# Calculated band gaps for crystals that contain germanium

Calculated here with AM05 in ABINIT 10.8.3: band gaps of 11 crystals that contain germanium, one row per crystal. Relaxation of the structures was done separately, with PBEsol, ahead of these runs. The mean atomic mass follows from the formula alone and is not an output of the runs.

| crystal | band gap (eV) | mean atomic mass (u) |
|---|---|---|
| Zr2SiGeO8 (I-4) | 4.092 | 34.3 |
| Mg4SiGeO8 (F-43m) | 3.944 | 23.3 |
| Si3GeO8 (C2/m) | 3.847 | 23.7 |
| GeO2 (P3_121) | 3.450 | 34.9 |
| Si3GeSn2N8 (Pm) | 1.957 | 36.2 |
| HfGeO4 (Cmmm) | 1.623 | 52.5 |
| Si4GeC5 (I-4m2) | 1.271 | 24.5 |
| TiGeO4 (Cmmm) | 1.246 | 30.7 |
| Si3Ge (P-4m2) | 0.299 | 39.2 |
| GeBi2S4 (I-4m2) | 0.000 | 88.4 |
| GePb (I-4m2) | 0.000 | 139.9 |

As a rule, though with exceptions, the mean atomic mass is lower in crystals whose band gap is larger. Compared with Si4GeC5, GeO2 has a larger band gap, 3.450 eV against 1.271 eV, and nevertheless a higher mean atomic mass, 34.9 u against 24.5 u. Among the 6 crystals that contain oxygen, the mean band gap comes to 3.034 eV, while the others have a mean of 0.705 eV.

Calculations of this type leave open whether all these crystals can be made, and a number of them exist only on paper.